**Calculated minimum direct gap, effective hole mass and effective electron mass for sheets that contain oxygen**

The rows hold 6 sheets that contain oxygen. Their minimum direct gap, effective hole mass and effective electron mass are calculated values, obtained with GLLB-SC in GPAW. Before these calculations, each structure was relaxed with rev-vdW-DF2.

```
crystal          form  minimum direct gap (eV)  hole mass (mₑ)  electron mass (mₑ)
BiIO     single layer                    3.468            0.50                0.23
MgSnO2   single layer                    3.776            1.29                0.69
MoO3         2 layers                    4.047            1.37                0.68
GeSiO3       2 layers                    5.874            1.17                1.04
PdSeO3   single layer                    2.392            2.20                3.06
TiGeO3       2 layers                    2.875            0.75                8.44
```

Across these rows, effective electron mass and effective hole mass vary without a clear pattern. The effective hole mass of PdSeO3 is the largest here, at 2.20 mₑ. That of BiIO is the smallest, at 0.50 mₑ.